## Minimum optical phonon frequency and formation energy for crystals of space group P4/mmm that contain sulfur

Listed are 11 crystals of space group P4/mmm that contain sulfur with their minimum optical phonon frequency and formation energy, all computed at the PET-OMat-S level in UPET.

```
crystal     min. optical phonon at Γ (cm⁻¹)  formation energy (eV/atom)
BaTi2PbS6                            -160.1                      -1.192
KLaSn2S6                              -80.5                      -0.832
NaLaSn2S6                            -117.1                      -0.750
KGdRu2S6                              -67.0                      -0.667
Sn2SeS                                -87.2                      -0.419
ZnSnSeS                              -104.8                      -0.363
Cd3SnTe2S2                           -113.2                      -0.317
GaCuS2                                 51.1                      -0.283
GeSnS2                               -162.3                      -0.278
Na4Cd2CS2                              36.0                      -0.084
BePbS2                               -364.8                       0.000
```

No clear link between minimum optical phonon frequency and formation energy appears here. The formation energy is highest for BePbS2 and lowest for BaTi2PbS6, at 0.000 eV/atom and -1.192 eV/atom. With almost equal minimum optical phonon frequency, -160.1 cm⁻¹ for BaTi2PbS6 and -162.3 cm⁻¹ for GeSnS2, the two differ clearly in formation energy: -1.192 eV/atom against -0.278 eV/atom. Phonon frequencies listed as negative are imaginary. A structure with such a mode is not stable in the form given.